This table gives calculated formation energy, lattice parameter a and band gap of 7 crystals of space group P31m that contain nitrogen. The calculations were done with SCAN in VASP.

| crystal | formation energy (eV/atom) | a (Å) | band gap (eV) |
|---|---|---|---|
| Mg3SiSn2N6 | −0.6598 | 5.7188 | 0.304 |
| AlGa2In3N6 | −0.4472 | 5.7869 | 0.898 |
| In5BN6 | −0.1351 | 5.8488 | 0.376 |
| AlIn5N6 | −0.3463 | 6.0037 | 0.577 |
| ScIn5N6 | −0.3977 | 6.1339 | 0.931 |
| YIn5N6 | −0.3759 | 6.2125 | 0.766 |
| Al6As3P2N | −0.7038 | 6.5643 | 1.287 |

- At 6.5643 Å, the lattice parameter a of Al6As3P2N is the largest in the table. At 5.7188 Å, that of Mg3SiSn2N6 is the smallest.
- Most crystals with a larger lattice parameter a also have a larger band gap, with some exceptions.
- Compare AlIn5N6 and AlGa2In3N6. With 6.0037 Å, the lattice parameter a of AlIn5N6 is larger than the 5.7869 Å of AlGa2In3N6, yet its band gap, 0.577 eV, is smaller than 0.898 eV.

Not every crystal here is known to exist outside calculations, and this kind of calculation does not show which ones can be made.